Each row of the table belongs to one of 13 crystals that contain molybdenum and shows its density of states near the Fermi level and formation energy, as VASP 6.6.1 calculates them with PBE.

```
crystal	structure	DOS within 0.2 eV of the Fermi level (states/eV per atom)	formation energy (eV/atom)
TaCoMo	P3m1	1.075	0.163
CrMo2	P-3m1	0.993	0.414
MnNi2Mo	P4/mmm	0.865	0.000
TiMo3CN3	P3m1	0.585	-0.509
TiNb3Mo2C3	P3m1	0.544	-0.459
Ta2WMo2	C2/m	0.529	-0.097
Pd2RuMo3Si3	P3m1	0.527	0.046
TaNbMo2P4	Pmm2	0.425	-0.821
TiMo2Si6	C222	0.382	-0.502
HfMo3N4	P-3m1	0.379	-0.628
IrMoO5	Amm2	0.282	-1.303
Nb3Mo2CN4	Amm2	0.213	-0.814
MoSiN2	P3m1	0.116	-0.607
```

The lowest density of states near the Fermi level belongs to MoSiN2 (0.116 states/eV per atom), the highest density of states near the Fermi level to TaCoMo (1.075 states/eV per atom). When we move to crystals whose formation energy is higher, the density of states near the Fermi level mostly becomes higher too.

The tendency does not hold for Pd2RuMo3Si3 and TiMo3CN3. Although Pd2RuMo3Si3 has a higher formation energy (0.046 eV/atom against -0.509 eV/atom), its density of states near the Fermi level is lower than that of TiMo3CN3 (0.527 states/eV per atom against 0.585 states/eV per atom). The mean density of states near the Fermi level is 0.323 states/eV per atom among the 4 crystals that contain nitrogen, compared with 0.625 states/eV per atom among the others.